All entries are calculated values: the elastic constant C11 and transverse speed of sound of 7 crystals of space group R3m, computed with GFN1-xTB using tblite.

```
crystal    C11 (GPa)  transverse speed of sound (km/s)
Al7As3P4         122                              3.38
Al7As5P2         117                              2.98
Ga7As3P4         116                              2.86
Al3Ga2As5        108                              2.56
Ge5Sn2C          103                              2.04
In7As3P4          92                              1.99
Ge5Sn4Pb          82                              1.79
```

The order of the crystals by elastic constant C11 and by transverse speed of sound is identical, without exception.